# Degree of spin polarisation near the Fermi level, mean nearest-neighbour distance and maximum atomic spin moment across crystals that contain lanthanum

What follows are the calculated degree of spin polarisation near the Fermi level, mean nearest-neighbour distance and maximum atomic spin moment of 7 crystals that contain lanthanum. The method was PBE, and the program was VASP 6.6.1.

| crystal | degree of spin polarisation (%) | mean nearest-neighbour distance (Å) | max. spin moment of an atom (μB) |
|---|---|---|---|
| La2AlNiO6 (R-3) | 99.99 | 2.0291 | 0.8 |
| CaLa2MoO6 (R-3) | 100.00 | 2.1378 | 1.5 |
| La3MnBr3 (Pm-3m) | 1.18 | 3.0446 | 2.7 |
| LaNdCrGa6 (F-43m) | 59.19 | 2.6846 | 3.0 |
| LaCrGe2 (Cmcm) | 9.82 | 2.7141 | 3.2 |
| LaNd (R-3m) | 50.08 | 3.6815 | 3.3 |
| La2ScFeO6 (R-3) | 100.00 | 2.0792 | 4.0 |

The mean nearest-neighbour distance and the degree of spin polarisation near the Fermi level mostly pull in opposite directions. A larger mean nearest-neighbour distance usually comes with a lower degree of spin polarisation near the Fermi level. The tendency does not hold for CaLa2MoO6 and La2AlNiO6. Of the two, CaLa2MoO6 has the larger mean nearest-neighbour distance, at 2.1378 Å compared with 2.0291 Å. But its degree of spin polarisation near the Fermi level of 100.00 % is higher than the 99.99 % of La2AlNiO6. The mean nearest-neighbour distance is largest for LaNd (3.6815 Å) and smallest for La2AlNiO6 (2.0291 Å). Take LaNdCrGa6 and LaCrGe2. Their mean nearest-neighbour distance is almost equal, at 2.6846 Å and 2.7141 Å. Yet the degree of spin polarisation near the Fermi level is 59.19 % for one and 9.82 % for the other.